Calculated elastic constant C13, Poisson's ratio, formation energy and Young's modulus of crystals that contain selenium

Each row of the table belongs to one of 9 crystals that contain selenium and gives elastic constant C13, Poisson's ratio, formation energy and Young's modulus, calculated with PET-OMAD-S in UPET 0.3.1.

| crystal | structure | C13 (GPa) | Poisson's ratio | formation energy (eV/atom) | Young's modulus (GPa) |
|---|---|---|---|---|---|
| MgAg2SnSe4 | I-42m | 43.90 | 0.371 | -0.4404 | 38.61 |
| AlInCdSe4 | I-4 | 25.14 | 0.269 | -0.6533 | 44.54 |
| Li2AlGaSe4 | I-4 | 32.78 | 0.306 | -0.9680 | 43.98 |
| Zn3HgSe4 | P3m1 | 36.26 | 0.325 | -0.5314 | 60.04 |
| SbSe3 | P4/mmm | 37.41 | 0.358 | 0.0920 | 63.35 |
| GaInSe3 | P6_3/mmc | 38.51 | 0.379 | -0.3637 | 44.46 |
| ZnCdTeSe | P3m1 | 32.09 | 0.335 | -0.4307 | 47.00 |
| AlInSe3 | P6_3/mmc | 37.94 | 0.357 | -0.5466 | 56.74 |
| Cu3Se2 | P4mm | 61.18 | 0.366 | -0.1008 | 63.25 |

Of the crystals in the table, Cu3Se2 has the highest elastic constant C13, 61.18 GPa, and AlInCdSe4 the lowest elastic constant C13, 25.14 GPa. As a rule, a higher Poisson's ratio goes with a higher elastic constant C13 in this table.

Compare GaInSe3 with Cu3Se2: GaInSe3 has the higher Poisson's ratio, 0.379 against 0.366, and still its elastic constant C13 (38.51 GPa) is lower than that of Cu3Se2 (61.18 GPa). A mean elastic constant C13 of 31.95 GPa belongs to the 3 crystals that contain aluminium. For the remaining crystals it is 41.56 GPa.

Whether every crystal here can actually be made is not shown by these calculations. Some are known only on paper.